## Defect formation energy, outward shift of the neighbours and gap between filled and empty levels in a set of point defects in crystals that contain oxygen

We calculated the defect formation energy, outward shift of the neighbours and gap between filled and empty levels of 10 point defects in crystals that contain oxygen with PBEsol, using VASP 6.6.1. The table shows the results.

```
crystal    crystal structure                                                                  defect  defect formation energy (eV)  mean outward shift of neighbours (Å)  gap between filled and empty levels (eV)
Sc2AlGaO6                 R3                       Al-on-Sc antisite (site 2 of 2), cell of 40 atoms                          1.52                                −0.118                                      4.30
LiLa4AuO8               Cmmm                       Au-on-La antisite (site 2 of 2), cell of 28 atoms                          8.57                                −0.056                                      1.74
GeSnO4                Pmn2_1                              O vacancy (next to 3 Sn), cell of 23 atoms                          3.94                                −0.032                                      0.75
LuPO4               I4_1/amd                                      P-on-Lu antisite, cell of 36 atoms                          8.88                                 0.008                                      4.54
KNaTiO3                 C2/c                                            Na vacancy, cell of 35 atoms                          4.11                                 0.064                                      0.04
ZrGeO4                  Cmmm                                     Zr-on-Ge antisite, cell of 24 atoms                         −5.11                                 0.135                                      2.08
Al3GaO6                   R3                              Al vacancy (site 1 of 3), cell of 39 atoms                         12.23                                 0.166                                      0.00
LaCuO2                  R-3m                                            Cu vacancy, cell of 31 atoms                          1.54                                 0.194                                      0.00
MgZnO2                 I-42d  Mg vacancy, +0.75% biaxial strain in the (001) plane, cell of 31 atoms                          8.17                                 0.251                                      0.00
MgZnSiO4                  Cm                              Si vacancy (site 2 of 2), cell of 27 atoms                         12.50                                 0.354                                      0.06
```

The gap between filled and empty levels and the outward shift of the neighbours tend to move in opposite directions: a larger gap between filled and empty levels usually goes with a smaller outward shift of the neighbours. The tendency does not hold for the Si vacancy in MgZnSiO4 and the Al vacancy in Al3GaO6. Although the gap between filled and empty levels of the Si vacancy in MgZnSiO4 is larger (0.06 eV against 0.00 eV), its outward shift of the neighbours is larger (0.354 Å against 0.166 Å). The outward shift of the neighbours ranges from −0.118 Å for the Al-on-Sc antisite in Sc2AlGaO6 to 0.354 Å for the Si vacancy in MgZnSiO4. Each defect is neutral, and its energy is calculated for atoms exchanged with the pure elements.